# Crystals that contain chlorine: band gap and effective electron mass

The table lists band gap and effective electron mass for 6 crystals that contain chlorine, calculated with PBE in Elk. Mean atomic mass is not a calculated result. It follows from the formula.

```
crystal      structure  mean atomic mass (u)  band gap (eV)  electron mass (mₑ)
La2Te2BrCl      Pmc2_1                108.06          0.773                0.56
CsPbCl2F          Cmmm                 86.00          2.422                0.33
CsCl         CsCl type                 84.18          5.015                0.36
Cs2ClF            R-3m                 80.07          4.948                0.43
Na5Br4Cl        I4/mmm                 47.00          4.160                0.34
Na3LiBr2Cl2       Cmm2                 38.33          4.271                0.45
```

La2Te2BrCl has the largest effective electron mass, 0.56 mₑ. CsPbCl2F has the smallest, 0.33 mₑ. Within these crystals, band gap says little about effective electron mass. For the 3 crystals that contain bromine, the mean effective electron mass comes to 0.45 mₑ. The other crystals give 0.37 mₑ.

These calculations do not show whether every one of these crystals can be made. Some exist only on paper.